Films that contain mercury: calculated surface energy and mean nearest-neighbour distance

For 18 films that contain mercury, we calculated the surface energy and mean nearest-neighbour distance with MACE-MPA-0, using MACE, and the results are collected in the table below.

```
crystal	crystal structure	film	surface energy (J/m²)	mean nearest-neighbour distance (Å)
Mg2ZnHgO4(010)	Amm2	12.0 Å	0.692	1.9950
ZrHgS3(11-20)	R-3c	13.2 Å	0.247	2.4387
AlGaHgO4(11-20)	R3m	7.8 Å	0.086	1.8888
HgSe(10-10)	P3_221	12.4 Å	0.152	2.5123
Na2HgO2(110)	I4/mmm	4.9 Å	0.232	2.1521
HgAs2O6(11-20)	P-31m	9.9 Å	0.397	1.8646
HgPd2Pt(010)	C2/m	4.4 Å	1.263	2.7380
Zn3CdHg2Se6(010)	Cm	6.3 Å	0.195	2.4975
CdHg2Te2Se(11-20)	P3m1	6.9 Å	0.133	2.7421
HgTe(10-10)	wurtzite	15.9 Å	0.084	2.8405
Hg2TeSe(11-20)	P3m1	9.1 Å	0.061	2.7088
AlInHgO4(11-20)	R3m	5.0 Å	0.494	1.8932
HgCdSe2(11-20)	P3m1	8.8 Å	0.161	2.6423
HgZnTe2(11-20)	R3m	8.9 Å	0.106	2.6950
HgGeSb2(11-20)	R3m	4.5 Å	0.191	2.6883
MgHg2(100)	I4/mmm	7.8 Å	0.442	3.0067
LiHg(110)	CsCl type	4.6 Å	0.496	2.9338
Hg2TeS(11-20)	R3m	4.4 Å	0.051	2.6100
```

Among these crystals, MgHg2(100) has the largest mean nearest-neighbour distance at 3.0067 Å, while HgAs2O6(11-20) has the smallest at 1.8646 Å. The data give no clear sign that the mean nearest-neighbour distance depends on the surface energy in this set. AlInHgO4(11-20) and LiHg(110) have nearly the same surface energy (0.494 J/m² and 0.496 J/m²), but their mean nearest-neighbour distance differs clearly, at 1.8932 Å and 2.9338 Å.